**Crystals that contain germanium, volume per atom and Poisson's ratio**

Table of volume per atom and Poisson's ratio for 7 crystals that contain germanium. The calculations were done in MACE with MACE-MPA-0.

| crystal | structure | volume per atom (Å³) | Poisson's ratio |
|---|---|---|---|
| Mg2Ge2Sb3P | C2 | 29.034 | 0.368 |
| GeSnS2 | R-3m | 22.569 | 0.325 |
| Si9Ge | R3m | 20.689 | 0.261 |
| Y2Re4SiGeC2 | Amm2 | 15.956 | 0.358 |
| MoSiGe | C2/m | 14.489 | 0.190 |
| Ti2VSi4Ge2 | C222 | 14.213 | 0.212 |
| Sr2SiGeO6 | Fm-3m | 10.722 | 0.204 |

In most cases the crystal with the higher Poisson's ratio also has the larger volume per atom. Compare Y2Re4SiGeC2 with GeSnS2: Poisson's ratio is 0.358 and 0.325, volume per atom is 15.956 Å³ and 22.569 Å³. So Y2Re4SiGeC2 has the higher Poisson's ratio but the smaller volume per atom. The Poisson's ratio of Mg2Ge2Sb3P is highest in the table at 0.368, while that of MoSiGe is lowest at 0.190.